### Crystals of space group Pnma that contain sulfur and their band gap and formation energy

This update covers 6 crystals of space group Pnma that contain sulfur, with the band gap and formation energy of each calculated with PBEsol in VASP. Band gaps calculated with PBEsol are usually smaller than measured ones.

```
crystal	band gap (eV)	formation energy (eV/atom)
LaLuS3	2.1	-2.1551
YCuS2	1.0	-1.3859
ThS2	0.7	-2.0630
CuAsS	0.0	-0.1880
AgAsS	0.0	-0.0600
AuAsS	0.0	0.0477
```

Where the band gap is larger, the formation energy is usually lower. A case that breaks the pattern is YCuS2 next to ThS2. Its band gap is larger, 1.0 eV compared with 0.7 eV, and still its formation energy is higher, -1.3859 eV/atom compared with -2.0630 eV/atom. Averaged over the 3 crystals that contain arsenic, the band gap is 0.0 eV. The other crystals average 1.3 eV.